## Crystals of four elements and their volume per atom, effective electron mass and band gap

The table lists the volume per atom, effective electron mass and band gap of 13 crystals of four elements. All values were calculated with PBE in Quantum ESPRESSO. Volumes from PBE are usually a little larger than measured ones. The densities are then slightly too low. Not every crystal in this list may be possible to make. The calculations do not decide this. Some exist only on paper.

```
crystal     structure  volume per atom (Å³)  electron mass (mₑ)  band gap (eV)
MgZnCd2Se4        I-4                 27.38                0.10           1.10
BaSrCl2F2        Imma                 22.42                0.59           5.68
ZrHfPb2O6        I4mm                 14.79                0.34           2.25
KLaZr2O6         Pmm2                 14.51                0.78           3.32
CsYHf2O6       P4/mmm                 14.24                0.54           3.01
Sr3HfSn2O9     P4/mmm                 14.01                0.26           1.67
Sr2TiPbO6       Fm-3m                 13.81                0.38           1.71
ZrHf2TiO8          P2                 13.68                0.97           3.00
MgZnIn4O8       F-43m                 13.16                0.21           1.53
Na2LiN3O6        Imm2                 12.89                4.47           2.26
LuScTa2O8        Imm2                 12.41                1.00           3.27
ScAlIn2O6       P-6m2                 12.20                0.27           2.11
Sc2Ga2InN5       R-3m                 11.08                0.34           0.99
```

The largest value of the effective electron mass is 4.47 mₑ, for Na2LiN3O6. The smallest is 0.10 mₑ, for MgZnCd2Se4. Crystals with a larger effective electron mass mostly have a larger band gap. Na2LiN3O6 is an exception. Its effective electron mass is larger than that of BaSrCl2F2 (4.47 mₑ against 0.59 mₑ). But its band gap is smaller: 2.26 eV against 5.68 eV. Compare also Sc2Ga2InN5 with Sr3HfSn2O9. Sc2Ga2InN5 has the larger effective electron mass of the two (0.34 mₑ and 0.26 mₑ). Even so, the band gap of Sc2Ga2InN5 is smaller: 0.99 eV, against 1.67 eV for Sr3HfSn2O9.